**Surface energy and minimum direct gap of films with (110) faces that contain chlorine**

This table gives calculated surface energy and minimum direct gap of 9 films with (110) faces that contain chlorine. The calculations were done with r2SCAN in the unnamed code.

```
crystal        crystal structure    film  surface energy (J/m²)  minimum direct gap (eV)
Li2ClF(110)               P4/mmm  16.5 Å                 -0.253                      7.1
CuCl(110)            zinc blende   5.6 Å                  0.026                      2.0
Cs4TlCl5(110)                 I4   7.6 Å                  0.176                      4.5
BaSrBiCl(110)             P4/mmm   6.6 Å                  0.243                      1.1
LiCl(110)              rock salt   3.6 Å                  0.296                      6.0
ThCl4(110)              I4_1/amd   9.0 Å                  0.296                      4.1
KCl(110)               rock salt  11.3 Å                  0.302                      5.1
SrCl2(110)              fluorite  12.2 Å                  0.333                      5.3
AgCl(110)              rock salt   9.6 Å                  0.414                      1.5
```

The surface energy ranges from -0.253 J/m² for Li2ClF(110) to 0.414 J/m² for AgCl(110). Knowing the surface energy of a crystal in this table says little about its minimum direct gap.